# Calculated elastic constant C12 and effective electron mass for crystals that contain sulfur

Each of the 9 crystals that contain sulfur in the table was calculated with LDA in CP2K, and the table gives the resulting elastic constant C12 and effective electron mass.

| crystal | C12 (GPa) | electron mass (mₑ) |
|---|---|---|
| AlGaAg2S4 (I-4) | 72.39 | 0.167 |
| Zn2GaAgS4 (I-42m) | 71.69 | 0.145 |
| ZnS (wurtzite) | 65.88 | 0.167 |
| Zn5HgS6 (P3m1) | 61.06 | 0.144 |
| MgS (rock salt) | 36.38 | 0.325 |
| GaInSeS (R3m) | 27.98 | 0.103 |
| As2Te2S (R-3m) | 26.30 | 0.086 |
| In2SeS (R3m) | 26.24 | 0.076 |
| Ga4TeSe2S (P3m1) | 25.87 | 0.111 |

Among these crystals, AlGaAg2S4 has the highest elastic constant C12, 72.39 GPa, and Ga4TeSe2S has the lowest, 25.87 GPa. In most pairs of crystals, the one with the larger effective electron mass also has the higher elastic constant C12. A departure from this pattern is seen for MgS and Zn2GaAgS4. Their effective electron masses are 0.325 mₑ and 0.145 mₑ, so MgS has the larger effective electron mass, but the elastic constants C12 are 36.38 GPa and 71.69 GPa, so the elastic constant C12 of MgS is lower. Likewise, Ga4TeSe2S has the larger effective electron mass when set against As2Te2S, at 0.111 mₑ versus 0.086 mₑ, while its elastic constant C12, at 25.87 GPa, is lower than the 26.30 GPa of As2Te2S. Separating the table into crystals that contain zinc and those that do not gives mean elastic constants C12 of 66.21 GPa for the 3 in the first group and 35.86 GPa for the rest. Not every crystal in this set has necessarily been made, and some exist only on paper. Calculations of this kind cannot settle whether they can be.